# Survey of lattice parameter a, band gap and Debye temperature in crystals of space group I-4 that contain sulfur

The table below lists the lattice parameter a, band gap and Debye temperature of 9 crystals of space group I-4 that contain sulfur, all calculated with r2SCAN in GPAW.

```json
[
  {"crystal": "InTlAg2S4", "a (Å)": 5.92, "band gap (eV)": 0.2, "elastic Debye temperature (K)": 178.6},
  {"crystal": "GeSnS4", "a (Å)": 5.80, "band gap (eV)": 2.6, "elastic Debye temperature (K)": 208.2},
  {"crystal": "In2CdS4", "a (Å)": 5.72, "band gap (eV)": 2.0, "elastic Debye temperature (K)": 218.0},
  {"crystal": "ZnAlCdAgS4", "a (Å)": 5.70, "band gap (eV)": 2.1, "elastic Debye temperature (K)": 281.4},
  {"crystal": "Ga4Ge2SeS", "a (Å)": 5.66, "band gap (eV)": 1.0, "elastic Debye temperature (K)": 321.4},
  {"crystal": "In4SeC2S", "a (Å)": 5.63, "band gap (eV)": 0.8, "elastic Debye temperature (K)": 310.2},
  {"crystal": "ZnInCdCuS4", "a (Å)": 5.59, "band gap (eV)": 0.9, "elastic Debye temperature (K)": 282.9},
  {"crystal": "Li2ZnSiS4", "a (Å)": 5.57, "band gap (eV)": 3.8, "elastic Debye temperature (K)": 377.2},
  {"crystal": "Al4SeC2S", "a (Å)": 5.10, "band gap (eV)": 1.9, "elastic Debye temperature (K)": 621.3}
]
```

The highest Debye temperature belongs to Al4SeC2S and the lowest Debye temperature to InTlAg2S4, with 621.3 K and 178.6 K respectively. On the whole, the lattice parameter a and the Debye temperature run against each other: where the lattice parameter a is larger, the Debye temperature tends to be lower. Not every crystal fits, though. Ga4Ge2SeS has a lattice parameter a of 5.66 Å against 5.59 Å for ZnInCdCuS4, but its Debye temperature, at 321.4 K, is higher than the 282.9 K of ZnInCdCuS4.